This table covers 12 crystals of three elements. Their formation energy, mean nearest-neighbour distance and density were calculated in GPAW 26.7.0 at the LDA level. Mean atomic masses come from the chemical formulas, not from the calculations.

| crystal | formation energy (eV/atom) | mean nearest-neighbour distance (Å) | mean atomic mass (u) | density (g/cm³) |
|---|---|---|---|---|
| HfSnO4 (P2_1/m) | −2.89 | 2.0343 | 60.20 | 9.018 |
| TaMo3N2 (C2/m) | −0.74 | 2.0738 | 82.80 | 11.680 |
| TiBeSi (P6_3/mmc) | −0.59 | 2.2742 | 28.32 | 3.891 |
| Co3NiSi8 (Cmmm) | −0.60 | 2.2825 | 38.35 | 5.151 |
| Si6GeSn (P-42m) | 0.07 | 2.3873 | 44.98 | 3.471 |
| TiVSi4 (P2/c) | −0.60 | 2.4591 | 35.19 | 4.538 |
| MoSiGe (Cm) | −0.40 | 2.5850 | 65.55 | 7.888 |
| Nb6GaGe (Pm-3) | −0.28 | 2.5874 | 87.47 | 8.922 |
| LiGaTe2 (I-42d) | −0.59 | 2.6175 | 82.97 | 4.887 |
| ZrZnIr2 (Heusler) | −0.64 | 2.6901 | 135.26 | 14.988 |
| Mg5HgTe6 (P3m1) | −0.72 | 2.7573 | 90.64 | 4.650 |
| KPbSb (P4/nmm) | −0.26 | 3.2378 | 122.69 | 5.699 |

Broadly, a larger mean nearest-neighbour distance goes with a higher mean atomic mass in this set. Despite a mean nearest-neighbour distance of 2.4591 Å, larger than the 2.0738 Å of TaMo3N2, TiVSi4 has a mean atomic mass of 35.19 u, which is lower than the 82.80 u of TaMo3N2. In this set, the mean nearest-neighbour distance is largest for KPbSb (3.2378 Å) and smallest for HfSnO4 (2.0343 Å).